Results for crystals that contain bismuth: effective hole mass and minimum direct gap

Values of effective hole mass and minimum direct gap for 16 crystals that contain bismuth are given below. They were calculated with VASP at the PBE+D3(BJ) level. Unlike the other columns, the mean atomic mass follows directly from the formula.

<table>
<tr><th>crystal</th><th>structure</th><th>hole mass (mₑ)</th><th>minimum direct gap (eV)</th><th>mean atomic mass (u)</th></tr>
<tr><td>Bi5SbTe5Se4</td><td>P3m1</td><td>0.13</td><td>0.3</td><td>141.4</td></tr>
<tr><td>BiSbTeSe2</td><td>P2/m</td><td>0.13</td><td>0.3</td><td>123.3</td></tr>
<tr><td>BiSbTe3</td><td>Pmc2_1</td><td>0.15</td><td>0.4</td><td>142.7</td></tr>
<tr><td>ScBi2SbTe6</td><td>R3m</td><td>0.12</td><td>0.5</td><td>135.0</td></tr>
<tr><td>Sc3BiTe5Se</td><td>Cm</td><td>0.27</td><td>0.5</td><td>106.1</td></tr>
<tr><td>InBi3Se3S3</td><td>R3m</td><td>0.58</td><td>0.5</td><td>107.5</td></tr>
<tr><td>Bi2SeS2</td><td>Pm</td><td>0.29</td><td>0.5</td><td>112.2</td></tr>
<tr><td>PbBi6S10</td><td>R-3m</td><td>0.35</td><td>0.6</td><td>104.8</td></tr>
<tr><td>LaBiO3</td><td>Pmm2</td><td>3.66</td><td>1.8</td><td>79.2</td></tr>
<tr><td>LaBiI2O2</td><td>P4mm</td><td>0.76</td><td>1.9</td><td>105.6</td></tr>
<tr><td>BiSBr</td><td>Pnma</td><td>0.91</td><td>2.0</td><td>107.0</td></tr>
<tr><td>BiI3</td><td>P-31m</td><td>1.28</td><td>2.2</td><td>147.4</td></tr>
<tr><td>BiSbBr6</td><td>C2</td><td>2.07</td><td>2.3</td><td>101.3</td></tr>
<tr><td>Ta2BiPS4O4</td><td>Cm</td><td>1.36</td><td>2.3</td><td>66.2</td></tr>
<tr><td>TiBeBi2O6</td><td>P4mm</td><td>0.59</td><td>2.3</td><td>57.1</td></tr>
<tr><td>BiCl3</td><td>P-31m</td><td>1.33</td><td>3.0</td><td>78.8</td></tr>
</table>

In most cases, the crystal with the larger effective hole mass also has the larger minimum direct gap. The tendency does not hold for LaBiO3 and TiBeBi2O6. Here LaBiO3 has the larger effective hole mass, 3.66 mₑ against 0.59 mₑ, but a smaller minimum direct gap, 1.8 eV against 2.3 eV. Another case is BiSbTe3 compared with ScBi2SbTe6. BiSbTe3 has the larger effective hole mass of the two, 0.15 mₑ, while ScBi2SbTe6 has 0.12 mₑ. However, the minimum direct gap of BiSbTe3 is 0.4 eV, which is smaller than the value for ScBi2SbTe6, 0.5 eV. InBi3Se3S3 and TiBeBi2O6 are close in effective hole mass (0.58 mₑ, 0.59 mₑ) but not in minimum direct gap (0.5 eV, 2.3 eV). Averaged over the 5 crystals that contain tellurium, the minimum direct gap is 0.4 eV. Over the remaining crystals it is 1.8 eV.